**Band gap and formation energy of crystals of three elements**

The band gap and formation energy of 10 crystals of three elements were calculated with r2SCAN+D3(BJ) in GPAW and are gathered in the table that follows. The mean atomic mass in the table is not a calculated result but follows directly from the chemical formula.

| crystal | structure | band gap (eV) | formation energy (eV/atom) | mean atomic mass (u) |
|---|---|---|---|---|
| Bi8PSe3 | P3m1 | 0.00 | −0.061 | 161.64 |
| TaSbI | P-6m2 | 0.00 | 0.008 | 143.20 |
| Re2Te3Se | P2_1/m | 0.00 | −0.097 | 139.03 |
| InSbTe3 | P2/m | 0.00 | −0.255 | 123.88 |
| In2SbI | P6_3mc | 0.68 | −0.240 | 119.58 |
| TaMo3Se8 | Pmm2 | 0.00 | −0.797 | 91.71 |
| In4Se3S | P-6m2 | 0.94 | −0.689 | 91.03 |
| Zr3NbSe8 | Pmm2 | 0.00 | −1.279 | 83.20 |
| W2MoS6 | Cm | 1.06 | −1.033 | 72.89 |
| GaInS2 | P3m1 | 1.47 | −0.769 | 62.17 |

No crystal here exceeds TaSbI in formation energy, and none falls below Zr3NbSe8, whose value of −1.279 eV/atom compares with 0.008 eV/atom for TaSbI. Crystals with a higher mean atomic mass tend to have a higher formation energy as well, though the trend is not strict. Not every pair follows it, however. For Zr3NbSe8 the mean atomic mass is 83.20 u and for GaInS2 it is 62.17 u, so Zr3NbSe8 has the higher mean atomic mass, but its formation energy of −1.279 eV/atom is lower than the −0.769 eV/atom found for GaInS2. Separating out the 3 crystals that contain antimony gives a mean formation energy of −0.162 eV/atom for that group and −0.675 eV/atom for the remainder.